### Computed density and basal-plane Drude plasma energy for crystals of two elements

This table gives the density and basal-plane Drude plasma energy of 12 crystals of two elements. All values were calculated with PBE using GPAW.

| crystal | structure | density (g/cm³) | basal-plane Drude plasma energy (eV) |
|---|---|---|---|
| PdRu | R-3m | 11.9 | 7.235 |
| RhTe2 | CdI2 type | 8.0 | 5.504 |
| MoSi2 | I4/mmm | 6.2 | 2.147 |
| PdTe2 | CdI2 type | 8.0 | 5.522 |
| LiAg | I4_1/amd | 5.8 | 6.082 |
| LaGa2 | P6/mmm | 6.3 | 4.071 |
| CuPd | CsCl type | 10.3 | 5.685 |
| RuRe | WC type | 16.7 | 7.232 |
| SnPb | P4/mmm | 9.1 | 9.157 |
| YAg2 | I4/mmm | 7.8 | 4.572 |
| ZrBe5 | R32 | 3.2 | 3.710 |
| IrRu | WC type | 17.3 | 8.005 |

The basal-plane Drude plasma energy and the density mostly rise together in this table: a higher basal-plane Drude plasma energy usually goes with a higher density. This does not hold for LiAg and RhTe2. Although the basal-plane Drude plasma energy of LiAg is higher (6.082 eV compared with 5.504 eV), its density of 5.8 g/cm³ is lower than the 8.0 g/cm³ of RhTe2. The mean basal-plane Drude plasma energy is 7.491 eV among the 3 crystals that contain ruthenium and 5.161 eV among the others. Of the crystals in the table, SnPb has the highest basal-plane Drude plasma energy (9.157 eV) and MoSi2 the lowest (2.147 eV).